### Crystals that contain oxygen: density, mean nearest-neighbour distance and net spin moment per atom

This table gives calculated values of density, mean nearest-neighbour distance and net spin moment per atom for 9 crystals that contain oxygen. The calculations were done with PBEsol in the unnamed plane-wave code.

```
crystal     structure  density (g/cm³)  mean nearest-neighbour distance (Å)  net moment per atom (μB)
Ca2Eu2As2O     I4/mmm            5.727                                2.601                      2.00
SrMnTeO          Cmcm            5.311                                2.289                      0.93
V3WO8            Cmmm            6.378                                1.921                      0.37
Ni2CuO4        spinel            6.178                                1.920                      0.11
Sr2NbRuO6        I4/m            6.263                                2.109                      0.10
Hf3VO8           C2/m            8.401                                1.990                      0.08
Ti3VO8           Cmmm            4.391                                1.922                      0.08
Ba2CuP2O8        C2/m            4.281                                1.739                      0.08
Zn2Cu3O5         R-3m            7.105                                2.106                      0.04
```

For these crystals, the net spin moment per atom and the density do not appear to be related in any clear way.